Calculated mean nearest-neighbour distance and density of crystals that contain indium

This table gives the mean nearest-neighbour distance and density of 12 crystals that contain indium. The figures were calculated, using LAK within VASP. The mean atomic mass is simply read off from the formula of each crystal, not obtained from the calculations.

```
crystal       structure  mean nearest-neighbour distance (Å)  mean atomic mass (u)  density (g/cm³)
InBN2              P3m1                               1.7178                    38             5.83
AlGaInN3           P3m1                               1.9546                    42             5.50
ScInN2             P3m1                               2.1415                    47             5.04
AlIn2N3           P-3m1                               2.2171                    50             7.26
In2AsN             P3m1                               2.3289                    80             5.87
ScIn3N4           Pm-3m                               2.3343                    56             7.27
AlInP2           Pmn2_1                               2.4233                    51             3.59
GaInAs2           P-4m2                               2.5622                    84             5.17
Sc3InB            Pm-3m                               2.5627                    52             4.08
In3Pd8Sb          P-6m2                               2.7594                   110            10.05
In3Pd8Bi          P-6m2                               2.7637                   117            10.45
Ba3Ca3InBiO2      P-4m2                               2.7874                    89             5.02
```

As a general trend, a crystal with a higher mean atomic mass tends to have a larger mean nearest-neighbour distance too. The trend does not hold for In2AsN and AlInP2. Although the mean atomic mass of In2AsN is higher (80 u against 51 u), its mean nearest-neighbour distance of 2.3289 Å is smaller than the 2.4233 Å of AlInP2. Of the crystals listed, Ba3Ca3InBiO2 has the largest mean nearest-neighbour distance (2.7874 Å) and InBN2 the smallest (1.7178 Å).